**Results for crystals that contain arsenic: mean nearest-neighbour distance and effective electron mass**

The values in this table come from PBEsol calculations in VASP and cover the mean nearest-neighbour distance and effective electron mass of 7 crystals that contain arsenic. We take the mean atomic mass from the formula, not from the calculations.

| crystal | structure | mean nearest-neighbour distance (Å) | mean atomic mass (u) | electron mass (mₑ) |
|---|---|---|---|---|
| Al3Ga3As2P4 | Cm | 2.3758 | 47.0 | 0.332 |
| Y2AsN | P3m1 | 2.3811 | 66.7 | 0.299 |
| Li4Mg4Bi3As | P-43m | 2.7910 | 68.9 | 0.056 |
| B12BiSb2As3P6 | Pm | 2.0278 | 41.4 | 0.268 |
| Al4In4SbAs3P4 | Cm | 2.4526 | 64.9 | 0.084 |
| Al2In2AsP3 | Fmm2 | 2.4310 | 56.4 | 0.310 |
| Ga2AsP | R3m | 2.3787 | 61.3 | 0.083 |

Where the mean nearest-neighbour distance is larger, the mean atomic mass is mostly higher too. The tendency does not hold between Al4In4SbAs3P4 and Y2AsN: the mean nearest-neighbour distance is 2.4526 Å for Al4In4SbAs3P4 and 2.3811 Å for Y2AsN, but the mean atomic mass is 64.9 u for Al4In4SbAs3P4 and 66.7 u for Y2AsN, so Al4In4SbAs3P4 has the lower mean atomic mass. The mean nearest-neighbour distance hardly separates Al3Ga3As2P4 (2.3758 Å) from Ga2AsP (2.3787 Å), while the mean atomic mass does: 47.0 u against 61.3 u. Of all entries, Li4Mg4Bi3As reaches the largest mean nearest-neighbour distance (2.7910 Å), while B12BiSb2As3P6 shows the smallest (2.0278 Å).